### A survey of crystals of three elements: computed volume per atom and density of states near the Fermi level

For 8 crystals of three elements, the volume per atom and density of states near the Fermi level listed in the table are results of calculations carried out with GPAW at the PBEsol level. Only the mean atomic mass is independent of the calculations, being determined by the formula alone.

```
crystal	structure	mean atomic mass (u)	volume per atom (Å³)	DOS within 0.2 eV of the Fermi level (states/eV per atom)
LiAuSn2	P-3m1	110.33	21.955	0.4
Ag3BiSe4	C2/m	106.06	22.205	0.4
Co2NiPt	Pmmm	92.91	11.803	1.1
VGeSn	Fdd2	80.76	16.823	0.7
TaVSi2	Pmmm	72.02	14.143	0.6
TiGa5Cu2	I4/mmm	65.45	14.327	0.3
MnFeNi6	P4/mmm	57.87	10.776	0.8
Co2PdSi6	Immm	43.64	13.552	0.3
```

MnFeNi6 has the smallest volume per atom in the table, 10.776 Å³, whereas that of Ag3BiSe4, 22.205 Å³, is the largest. Taken together, the entries show the mean atomic mass growing with the volume per atom in most cases, so that a larger volume per atom mostly goes with a higher mean atomic mass. One pair that goes against it is TiGa5Cu2 and Co2NiPt. Although TiGa5Cu2 has the larger volume per atom, 14.327 Å³ compared with 11.803 Å³, its mean atomic mass of 65.45 u is lower than the 92.91 u of Co2NiPt.